Band gaps computed for crystals of space group P6_3mc

For 7 crystals of space group P6_3mc, the table reports band gaps as obtained from calculations with WC. These calculations were carried out in Elk 10.4.9. The geometries used here come from an earlier relaxation with PBEsol. Mean atomic masses are fixed by the composition. They do not depend on the calculations.

```
crystal  band gap (eV)  mean atomic mass (u)
Cd2SeS           0.604                  84.0
LiCoO2           1.055                  24.5
Zn2SeS           1.411                  60.4
HgS              0.000                 116.3
ZrSiC2           0.780                  35.8
ZnS              2.087                  48.7
Zn2TeS           0.221                  72.6
```

Of the crystals listed, ZnS has the largest band gap, at 2.087 eV. The smallest band gap belongs to HgS, at 0.000 eV. Crystals with a higher mean atomic mass tend to have a smaller band gap. One exception concerns Zn2SeS and ZrSiC2. Of the two, Zn2SeS has the higher mean atomic mass, at 60.4 u compared with 35.8 u. Its band gap of 1.411 eV is nevertheless larger than the 0.780 eV found for ZrSiC2. Another exception involves ZnS and LiCoO2. Here ZnS has a higher mean atomic mass, 48.7 u versus 24.5 u. Its band gap of 2.087 eV is still larger than the 1.055 eV of LiCoO2. A mean band gap of 1.240 eV is found for the 3 crystals that contain zinc. The other crystals give a mean of 0.610 eV.